# Calculated ionisation energy, minimum direct gap and electron affinity of films with (001) faces

The table lists the ionisation energy, minimum direct gap and electron affinity of 9 films with (001) faces. All values were calculated with PBE in GPAW.

\begin{tabular}{lrrrrr}
\hline
crystal & crystal structure & film & ionisation energy (eV) & minimum direct gap (eV) & electron affinity (eV) \\
\hline
ZnSnO3(001) & C2/m & 7.7 Å & 7.689 & 1.68 & 6.01 \\
GeSnO4(001) & P2\_1/c & 7.7 Å & 7.213 & 1.17 & 6.05 \\
BiSeCl(001) & Pnma & 11.7 Å & 6.040 & 1.73 & 4.38 \\
Ge(001) & P4\_32\_12 & 9.0 Å, H-capped & 5.136 & 1.35 & 3.82 \\
NaCl(001) & rock salt & 14.0 Å & 6.740 & 5.00 & 1.74 \\
SnF2(001) & P4\_12\_12 & 19.3 Å & 5.688 & 3.73 & 2.39 \\
HfO2(001) & – & 13 Å, O at the surface & 5.891 & 3.68 & 2.35 \\
Al4GeO8(001) & C2/m & 15.2 Å & 6.592 & 1.91 & 4.68 \\
AlN(001) & rock salt & 6.1 Å & 4.891 & 3.14 & 1.75 \\
\hline
\end{tabular}

Where the minimum direct gap is larger, the electron affinity is usually smaller. The tendency does not hold for SnF2(001) and AlN(001). With 3.73 eV, SnF2(001) has a larger minimum direct gap than AlN(001) (3.14 eV), while its electron affinity, 2.39 eV, is larger than that of AlN(001) (1.75 eV).

Here is a further case. Ge(001) has a minimum direct gap of 1.35 eV and an electron affinity of 3.82 eV. Al4GeO8(001) has a larger minimum direct gap of 1.91 eV, yet its electron affinity is larger, at 4.68 eV. The 3 crystals that contain germanium have a mean minimum direct gap of 1.48 eV, the rest one of 3.16 eV.